### A table of defect formation energy and gap between filled and empty levels for point defects in crystals that contain molybdenum

Each row of the table below is one of 16 point defects in crystals that contain molybdenum. The columns give the defect formation energy and gap between filled and empty levels, which we calculated with rVV10 in VASP 6.6.1.

```
crystal    crystal structure                                                                                        defect  defect formation energy (eV)  gap between filled and empty levels (eV)
WMoSe4                 P-6m2                                                             Li interstitial, cell of 25 atoms                         -0.23                                     0.000
MoSeS                  P-6m2                                                   Mo vacancy (next to 6 Se), cell of 23 atoms                          4.43                                     0.000
WMoSe3S                 P3m1                                                    Se vacancy (site 3 of 3), cell of 23 atoms                          2.73                                     0.000
WMoSe2S2                P3m1  Mo-on-Se antisite (next to 3 Mo), −1.5% biaxial strain in the (0001) plane, cell of 24 atoms                          4.01                                     0.000
Mo4Te5Se3                 Cm                                                    Mo vacancy (site 4 of 4), cell of 23 atoms                          3.43                                     0.000
WMoTeSe3                  Cm                                   Te-on-Mo antisite (next to 5 Se and 1 Te), cell of 24 atoms                          4.68                                     0.021
MoSe2                    R3m                                                             Mo interstitial, cell of 37 atoms                          5.75                                     0.107
Mo2Te3S                 P3m1                                                    Te vacancy (site 1 of 3), cell of 23 atoms                          2.18                                     0.110
MoCl3                   C2/m                                                             Mo interstitial, cell of 33 atoms                          7.63                                     0.125
W3MoS8                 P-6m2                                                     W vacancy (site 1 of 2), cell of 35 atoms                          5.17                                     0.127
WMo3Te8                 Imm2                                                    Te vacancy (site 2 of 4), cell of 23 atoms                          2.66                                     0.135
W2Mo2TeS7                 Cm                                                     S vacancy (site 2 of 7), cell of 23 atoms                          3.24                                     0.136
Mo2Te2SeS                 Cm                                                     S vacancy (site 2 of 2), cell of 23 atoms                          3.32                                     0.145
WMoS4                  P-3m1                                                                   W vacancy, cell of 35 atoms                          5.16                                     0.145
WMoTe4                 P-6m2                                                    Te vacancy (next to 3 W), cell of 23 atoms                          2.59                                     0.149
W3MoSe8                 Imm2                                                    Se vacancy (site 4 of 4), cell of 23 atoms                          2.81                                     0.329
```

We looked for a trend between the defect formation energy and the gap between filled and empty levels and did not find one in this table. The defect formation energy was highest for the Mo interstitial in MoCl3 at 7.63 eV and lowest for the Li interstitial in WMoSe4 at -0.23 eV.